## Table of c-axis product of resistivity and mean free path, basal-plane Drude plasma energy, net spin moment per atom and density: crystals of space group P3m1 that contain nickel

This table holds c-axis product of resistivity and mean free path, basal-plane Drude plasma energy, net spin moment per atom and density of 10 crystals of space group P3m1 that contain nickel, all worked out by calculation in VASP with PBE.

| crystal | c-axis product of resistivity and mean free path (×10⁻¹⁶ Ω m²) | basal-plane Drude plasma energy (eV) | net moment per atom (μB) | density (g/cm³) |
|---|---|---|---|---|
| FeNiPt | 11.6 | 7.0 | 1.242 | 13.056 |
| Fe2NiPt | 14.6 | 6.4 | 1.606 | 11.709 |
| Co2NiRh | 9.9 | 6.2 | 1.200 | 9.732 |
| FeNi2Pt | 17.3 | 6.1 | 1.090 | 12.082 |
| NiCu2Pt | 11.2 | 6.0 | 0.134 | 12.223 |
| FeNi | 12.0 | 5.8 | 1.599 | 8.389 |
| Fe2NiCu | 14.2 | 5.8 | 1.424 | 8.336 |
| Fe2CoNi | 10.0 | 5.4 | 1.826 | 8.382 |
| AlCoNi | 12.5 | 4.5 | 0.458 | 6.787 |
| CoNiGe | 17.6 | 4.4 | 0.159 | 8.957 |

Of the crystals listed, FeNiPt has the highest density (13.056 g/cm³). The lowest belongs to AlCoNi (6.787 g/cm³). On the whole, the density is higher where the basal-plane Drude plasma energy is higher. Fe2NiCu and CoNiGe are an exception. The basal-plane Drude plasma energy of Fe2NiCu, 5.8 eV, exceeds that of CoNiGe, 4.4 eV, yet the density of Fe2NiCu is lower: 8.336 g/cm³ against 8.957 g/cm³. Mean density: 12.268 g/cm³ for the 4 crystals that contain platinum, 8.431 g/cm³ for the rest.